Densities of crystals that contain carbon

For 13 crystals that contain carbon, densities were calculated with SevenNet-l3i5 in SevenNet, and the table gives the results. The mean atomic mass is not a calculated result but follows from the formula.

| crystal | structure | density (g/cm³) | mean atomic mass (u) |
|---|---|---|---|
| WC | zinc blende | 12.46 | 98 |
| ZrTa2C3 | Immm | 11.48 | 82 |
| HfNbAlC | P-3m1 | 8.14 | 78 |
| TiMoSnC | Pmm2 | 6.42 | 69 |
| SnC | zinc blende | 6.59 | 65 |
| SiPbC2 | R3m | 7.65 | 65 |
| TiWCN | P-3m1 | 10.49 | 64 |
| ReMoC2S2 | P2/m | 7.08 | 62 |
| ZrVCN | R3m | 6.55 | 42 |
| SmB5C | P4mm | 5.27 | 31 |
| ScAlCO | R-3m | 3.52 | 25 |
| GeCO4 | P4/nbm | 4.93 | 25 |
| Si3C | Cm | 2.60 | 24 |

WC has the highest density in the table, 12.46 g/cm³. The lowest belongs to Si3C, with 2.60 g/cm³. Crystals with a higher mean atomic mass mostly have a higher density as well. TiMoSnC and TiWCN go against this tendency. The mean atomic mass of TiMoSnC is 69 u and that of TiWCN is 64 u, but the density of TiMoSnC, 6.42 g/cm³, is lower than that of TiWCN, 10.49 g/cm³. The lower density of TiMoSnC compared with TiWCN, despite heavier atoms, comes from a larger volume per atom: 17.8 Å³ against 10.2 Å³.